Calculated minimum direct gaps are tabulated for 13 crystals that contain hafnium. Calculations were done with r2SCAN in Quantum ESPRESSO. The geometries used here come from an earlier relaxation with PBE. Mean atomic masses are taken from the formulas, not from the calculations.

```
crystal            minimum direct gap (eV)  mean atomic mass (u)
HfC (zinc blende)                    0.533                  95.3
ZrHfS4 (Pmmn)                        1.110                  66.3
HfTiSi2C4 (P3m1)                     1.309                  41.3
Hf3TiO8 (Cmmm)                       2.087                  59.3
HfTiO4 (Cmmm)                        2.681                  48.4
HfTiO4 (P-4m2)                       2.919                  48.4
ZrHfSi2O8 (Cmm2)                     3.338                  37.8
ZrHf2TiO8 (P2)                       3.460                  52.0
HfO2 (fluorite)                      3.979                  70.2
Sr2ZrHfO6 (Amm2)                     4.291                  54.1
ZrHfO4 (I-4m2)                       4.741                  55.6
HfO2 (P4_2/nmc)                      4.871                  70.2
Li2HfF6 (P-31m)                      7.949                  34.0
```

The minimum direct gap ranges from 0.533 eV for HfC to 7.949 eV for Li2HfF6. The mean atomic mass and the minimum direct gap vary independently of each other in this set, as far as can be seen.